Listed are 13 crystals that contain antimony with their formation energy and bulk modulus, as calculated with PET-OMat-S in UPET 0.3.1.

| crystal | formation energy (eV/atom) | bulk modulus (GPa) |
|---|---|---|
| Pt4Bi3Sb5 (R3) | -0.3480 | 92 |
| Y2Ni2BiSb (R3m) | -0.7830 | 83 |
| TiCrSb2 (P-3m1) | -0.1623 | 77 |
| Al4SbAsP2 (Pmm2) | -0.4302 | 68 |
| Al8SbAs7 (Pmm2) | -0.4257 | 64 |
| Al5GaSb2As3P (Pm) | -0.3390 | 60 |
| Al7Sb4P3 (Imm2) | -0.2916 | 60 |
| InAu2Sb3 (Imm2) | -0.0213 | 55 |
| Al2Ga2Sb3As (C2) | -0.1966 | 50 |
| In3SbAsP (Imm2) | -0.1628 | 46 |
| In4SbAs3 (P-43m) | -0.1905 | 45 |
| Al3GaInSb5 (Pm) | -0.1253 | 44 |
| AlGa8InSb10 (Pm) | -0.1318 | 43 |

Y2Ni2BiSb has the lowest formation energy (-0.7830 eV/atom), and InAu2Sb3 the highest (-0.0213 eV/atom). A higher bulk modulus tends to go with a lower formation energy. Although the bulk modulus of TiCrSb2 is higher than that of Al5GaSb2As3P (77 GPa against 60 GPa), its formation energy is higher (-0.1623 eV/atom against -0.3390 eV/atom). A second deviation occurs between InAu2Sb3 and In4SbAs3, where the higher bulk modulus belongs to InAu2Sb3 (55 GPa against 45 GPa) but the formation energy of InAu2Sb3, -0.0213 eV/atom, is higher than that of In4SbAs3, -0.1905 eV/atom. The 5 crystals that contain indium have a mean formation energy of -0.1263 eV/atom, the others one of -0.3720 eV/atom.